### Volumes per atom of crystals of space group P4mm that contain selenium

Listed here are 10 crystals of space group P4mm that contain selenium together with their volumes per atom, which were obtained from PBE calculations in VASP 6.6.1. Mean atomic masses were obtained from the formulas and are not outputs of the calculations.

| crystal | volume per atom (Å³) | mean atomic mass (u) |
|---|---|---|
| KPd2Se2I | 36.66 | 89 |
| Sb2Se3 | 35.01 | 96 |
| PtTeSe3 | 32.34 | 112 |
| SbSe5 | 29.18 | 86 |
| HgGeSe3 | 28.19 | 102 |
| ScSn3Se | 27.76 | 96 |
| Ga2SnSe3 | 27.22 | 83 |
| CuSbSe4 | 26.91 | 84 |
| Ga2GeTeSe | 25.02 | 84 |
| Mg3SeO | 22.24 | 34 |

In most cases, a higher mean atomic mass goes together with a larger volume per atom. Compared with KPd2Se2I, HgGeSe3 has a higher mean atomic mass (102 u vs. 89 u) and still a smaller volume per atom (28.19 Å³ vs. 36.66 Å³), contrary to the trend. The smallest volume per atom is found for Mg3SeO (22.24 Å³), the largest volume per atom for KPd2Se2I (36.66 Å³).